Calculated maximum shift of a host atom and density of states near the Fermi level of carbon vacancies

I calculated the maximum shift of a host atom and density of states near the Fermi level of 10 carbon vacancies with PBE, using VASP 6.6.1, and collect the results in the table below.

<table>
<tr><th>crystal</th><th>crystal structure</th><th>defect</th><th>max. shift of a host atom (Å)</th><th>DOS within 0.4 eV of the Fermi level (states/eV per atom)</th></tr>
<tr><td>Zr3NbC4</td><td>R-3m</td><td>C vacancy (next to 6 Zr), cell of 31 atoms</td><td>0.08</td><td>0.3</td></tr>
<tr><td>Si3C2</td><td>R-3m</td><td>C vacancy (site 2 of 2), cell of 39 atoms</td><td>0.19</td><td>0.2</td></tr>
<tr><td>HfTaAlC</td><td>P-3m1</td><td>C vacancy (next to 6 Ta), cell of 31 atoms</td><td>0.03</td><td>0.5</td></tr>
<tr><td>Si7C3</td><td>R3m</td><td>C vacancy (site 3 of 3), cell of 29 atoms</td><td>1.39</td><td>0.2</td></tr>
<tr><td>Ta8C5</td><td>R-3m</td><td>C vacancy (site 3 of 3), cell of 25 atoms</td><td>0.05</td><td>0.5</td></tr>
<tr><td>Ta3NbSi4C8</td><td>P3m1</td><td>C vacancy (site 1 of 8), cell of 47 atoms</td><td>0.22</td><td>0.3</td></tr>
<tr><td>Ga2CO</td><td>P3m1</td><td>C vacancy, cell of 35 atoms</td><td>0.44</td><td>0.0</td></tr>
<tr><td>MoSi2C3</td><td>P3m1</td><td>C vacancy (site 2 of 6), cell of 47 atoms</td><td>0.12</td><td>0.3</td></tr>
<tr><td>TiNb3Al2C2</td><td>P3m1</td><td>C vacancy (next to 3 Nb and 3 Ti), cell of 31 atoms</td><td>0.06</td><td>0.5</td></tr>
<tr><td>ZrNbC2</td><td>R-3m</td><td>C vacancy, cell of 27 atoms</td><td>0.12</td><td>0.3</td></tr>
</table>

- On the whole, the maximum shift of a host atom falls as the density of states near the Fermi level rises: where the density of states near the Fermi level is higher, the maximum shift of a host atom is mostly smaller.
- I find a departure from this tendency in the C vacancy in Si7C3 and the C vacancy in Ga2CO. The density of states near the Fermi level is 0.2 states/eV per atom for the C vacancy in Si7C3 and 0.0 states/eV per atom for the C vacancy in Ga2CO, so it is higher for the C vacancy in Si7C3, yet the maximum shift of a host atom of the C vacancy in Si7C3, 1.39 Å, is larger than the 0.44 Å of the C vacancy in Ga2CO.
- The maximum shift of a host atom ranges from 0.03 Å for the C vacancy in HfTaAlC to 1.39 Å for the C vacancy in Si7C3.